Here are 13 crystals of space group P4/mmm. For each one we give the bulk modulus, formation energy and elastic constant C44, calculated with r2SCAN in VASP.

```
crystal    bulk modulus (GPa)  formation energy (eV/atom)  C44 (GPa)
NiSi                    201.6                       −0.26       9.43
CuPbPF                   67.1                       −0.67      19.20
TaAlPb2O6               198.6                       −2.50     118.92
TaRh                    256.5                       −0.49     114.56
BaNbPO2                 132.9                       −2.09      55.40
BaTaPO2                 143.5                       −2.16      63.51
NiPt2Sn                 210.9                       −0.35      78.57
NiAu2Sn                 139.6                        0.06      19.12
TaPd                    223.1                       −0.28     119.61
Ca6SiGeO2                65.4                       −1.69      54.22
CsGeI2Br                 21.7                       −1.14      11.59
AuPd2Sn                 153.9                       −0.32      45.92
CaTaNO2                 217.9                       −2.56     106.48
```

The highest elastic constant C44 belongs to TaPd (119.61 GPa). The lowest elastic constant C44 belongs to NiSi (9.43 GPa). In most cases a higher elastic constant C44 goes with a higher bulk modulus. Compare BaNbPO2 with NiSi. The elastic constant C44 is 55.40 GPa for BaNbPO2 and 9.43 GPa for NiSi. By the tendency, you would expect the opposite of what we find: the bulk modulus of BaNbPO2 is lower, 132.9 GPa against 201.6 GPa. Among the crystals that contain tantalum, 5 in all, the mean elastic constant C44 is 104.62 GPa. Among the others it is 36.68 GPa. These results say nothing about whether each crystal can be made. Some of them exist only on paper.